# Table of volume per atom and maximum atomic spin moment for crystals of space group Ibam

Below are 15 crystals of space group Ibam with their volume per atom and maximum atomic spin moment, all computed with PBE using VASP.

| crystal | volume per atom (Å³) | max. spin moment of an atom (μB) |
|---|---|---|
| Lu2Al5Co3 | 16.02 | 0.0 |
| Zr2Cr4Si5 | 13.77 | 0.0 |
| Y2CoNi2P5 | 14.84 | 0.0 |
| TiV2Ir5 | 14.39 | 0.0 |
| Lu2Fe2CoSi5 | 14.37 | 0.0 |
| V2Cr2W2Si5 | 13.25 | 0.6 |
| V2Cr2Fe2Si5 | 12.00 | 1.1 |
| Lu2FeB4 | 14.08 | 1.5 |
| Nb2Cr4Ge5 | 14.44 | 1.9 |
| Ba2FeAs2 | 30.05 | 2.9 |
| La2Mn3Ge5 | 18.88 | 2.9 |
| Ca5Cr2Hg | 31.06 | 3.5 |
| Rb2MnS2 | 30.51 | 4.2 |
| Rb2MnTe2 | 41.02 | 4.2 |
| Rb2MnSe2 | 34.29 | 4.2 |

A larger volume per atom generally goes with a larger maximum atomic spin moment here, though not in every case. The tendency fails for Lu2Al5Co3 compared with Lu2FeB4. Its volume per atom is larger (16.02 Å³ against 14.08 Å³), but its maximum atomic spin moment is smaller (0.0 μB against 1.5 μB). Of all entries, Rb2MnTe2 reaches the largest volume per atom, 41.02 Å³, while V2Cr2Fe2Si5 has the smallest volume per atom, 12.00 Å³. Although TiV2Ir5 and Nb2Cr4Ge5 almost match in volume per atom, at 14.39 Å³ and 14.44 Å³, their maximum atomic spin moments differ clearly, at 0.0 μB and 1.9 μB.